This entry collects 12 point defects in crystals that contain tin. For each one I list the density of states near the Fermi level and change in volume per atom, calculated in the unnamed code at the HISS level.

| crystal | crystal structure | defect | DOS within 0.4 eV of the Fermi level (states/eV per atom) | change in volume (%) |
|---|---|---|---|---|
| Au2PdSn3 | R-3c | 16.7% Ga | 0.3 | -2.771 |
| Pt2Sn3 | P6_3/mmc | 16.7% Ga | 0.2 | -3.233 |
| Cu3Sn | P6_3/mmc | Ni-doped, cell of 24 atoms | 0.2 | -0.862 |
| V3Sn | Pm-3n | 8.33% Mo | 0.6 | 0.807 |
| CuSn | NiAs type | Pt-doped, cell of 32 atoms | 0.3 | 0.404 |
| Nb3Sn | Pm-3n | Sb-doped, cell of 32 atoms | 0.9 | -0.120 |
| AuSn | NiAs type | Ir-doped, cell of 32 atoms | 0.3 | -1.990 |
| Mo3Sn | Pm-3n | Ga-doped, cell of 32 atoms | 0.4 | -1.083 |
| Ti5Sn3 | P6_3/mcm | Hf-doped, cell of 32 atoms | 0.4 | 0.786 |
| Au5Sn | R32 | 20% Ga | 0.2 | 3.855 |
| AgPd2Sn | P4/mmm | Au-doped, cell of 32 atoms | 0.4 | 0.572 |
| CuPd2Sn | P4/mmm | 25% Pb | 0.3 | 1.407 |

In these crystals the change in volume per atom and the density of states near the Fermi level look unrelated. The change in volume per atom of Au5Sn with 20% Ga, 3.855 %, is the largest change in volume per atom here, while that of Pt2Sn3 with 16.7% Ga, -3.233 %, is the smallest change in volume per atom.